# Computed volume per atom, density of states near the Fermi level and density for crystals of four elements

For 7 crystals of four elements, the volume per atom, density of states near the Fermi level and density were calculated with r2SCAN in VASP. The values are collected in the following table. The column with the mean atomic mass is derived from the formula and not from any calculation.

\begin{tabular}{lrrrrr}
\hline
crystal & structure & mean atomic mass (u) & volume per atom (Å³) & DOS within 0.2 eV of the Fermi level (states/eV per atom) & density (g/cm³) \\
\hline
HfTi2CN2 & P-3m1 & 52 & 10.52 & 0.32 & 8.266 \\
CoPdPtSi3 & P4mm & 74 & 12.87 & 0.47 & 9.560 \\
La2ZnAgSb4 & P-4m2 & 117 & 26.68 & 0.18 & 7.298 \\
NbPb2BiO6 & P4/mmm & 81 & 15.21 & 0.19 & 8.866 \\
Hf2NbVN4 & P-6m2 & 70 & 10.58 & 0.46 & 10.924 \\
Zn2PbSbP & P4mm & 98 & 25.46 & 0.33 & 6.400 \\
NiCuAgBi & F-43m & 110 & 16.79 & 0.35 & 10.859 \\
\hline
\end{tabular}

- The table shows a tendency for the mean atomic mass to be higher in crystals whose volume per atom is larger.
- The comparison of Zn2PbSbP with NiCuAgBi departs from the trend: the volume per atom is 25.46 Å³ for Zn2PbSbP and 16.79 Å³ for NiCuAgBi, but the mean atomic mass is 98 u and 110 u, so Zn2PbSbP has the lower value.
- Among these crystals, La2ZnAgSb4 has the largest volume per atom, at 26.68 Å³, and HfTi2CN2 the smallest, at 10.52 Å³.